# Computed outward shift of the neighbours and defect formation energy for point defects in crystals that contain indium

In a series of GPAW 26.7.0 calculations with PBEsol, the outward shift of the neighbours and defect formation energy were determined for 12 point defects in crystals that contain indium, and the table summarizes the outcome.

\begin{tabular}{lrrrr}
\hline
crystal & crystal structure & defect & mean outward shift of neighbours (Å) & defect formation energy (eV) \\
\hline
GaIn2Se4 & – & In vacancy (4-fold site), sheet, cell of 27 atoms & -0.425 & -0.44 \\
Ga3In3Sb2As4 & Cm & In-on-Ga antisite (next to 3 As and 1 Sb), cell of 24 atoms & 0.108 & 0.11 \\
GaInAu & half-Heusler & Ga-on-Au antisite, cell of 24 atoms & 0.032 & 0.80 \\
InS & Pnnm & S vacancy, cell of 31 atoms & -0.340 & 1.18 \\
GaInAs2 & P3m1 & As-on-In antisite, cell of 36 atoms & -0.013 & 1.42 \\
AlGaIn2As4 & R3m & Al-on-As antisite (next to 1 Ga and 3 In), cell of 32 atoms & 0.030 & 2.05 \\
InAs & zinc blende & As-on-In antisite, cell of 32 atoms & -0.021 & 2.08 \\
InCuSn2P4 & I-4 & Sn-on-Cu antisite, cell of 32 atoms & 0.296 & 2.63 \\
InP & zinc blende & P-on-In antisite, cell of 32 atoms & -0.117 & 2.73 \\
Ti4AlInC2 & P-6m2 & Al vacancy, −1.5\% biaxial strain in the (0001) plane, cell of 31 atoms & 0.003 & 3.07 \\
VInC2 & R3m & V vacancy, cell of 27 atoms & 0.964 & 3.16 \\
AlInP2 & P-4m2 & In vacancy, cell of 31 atoms & -0.247 & 4.34 \\
\hline
\end{tabular}

Within the table, the In vacancy in AlInP2 has the highest defect formation energy, at 4.34 eV, while the In vacancy in GaIn2Se4 has the lowest, at -0.44 eV. No evident connection between the defect formation energy and the outward shift of the neighbours can be read from the table.